## Point defects in crystals that contain gallium compared by distance to the site's neighbours and change in volume per atom

Listed below are 13 point defects in crystals that contain gallium together with their distance to the site's neighbours and change in volume per atom, as calculated in the unnamed code at the PBEsol level.

| crystal | crystal structure | defect | mean distance to neighbours (Å) | change in volume (%) |
|---|---|---|---|---|
| GaFe3 | P6_3/mmc | Ni-doped, cell of 24 atoms | 2.5325 | 0.092 |
| AlGa5As3P3 | Pm | Bi-doped, cell of 24 atoms | 2.6074 | 2.942 |
| Ga3SbAs2 | P3m1 | 25% Ge | 2.4989 | -1.821 |
| GaN | rock salt | 6.25% Co | 2.0466 | -1.145 |
| LaGaO3 | R-3c | Ge-doped, cell of 30 atoms | 1.9923 | 1.650 |
| GaAg3 | Cu3Au type | Si-doped, cell of 32 atoms | 2.8378 | -0.127 |
| GaSb | zinc blende | Pt-doped, cell of 32 atoms | 2.5546 | -0.949 |
| GaMo2C | P6_3/mmc | Nb-doped, cell of 32 atoms | 2.1434 | 0.493 |
| Ga2In2BiP3 | Cm | 25% Sn | 2.6840 | -0.197 |
| GaHgSbTe | R3m | 25% Se | 2.6655 | -2.121 |
| Ga3InP4 | Amm2 | N-doped, cell of 32 atoms | 2.0845 | -3.143 |
| Ga6Sb2As3P | Cm | 16.7% S | 2.6691 | -0.058 |
| Ga7SbAs3P3 | Imm2 | S-doped, cell of 28 atoms | 2.4484 | 0.131 |

Across the table, the change in volume per atom does not follow the distance to the site's neighbours in any clear way. The change in volume per atom ranges from -3.143 % for N-doped Ga3InP4 up to 2.942 % for Bi-doped AlGa5As3P3.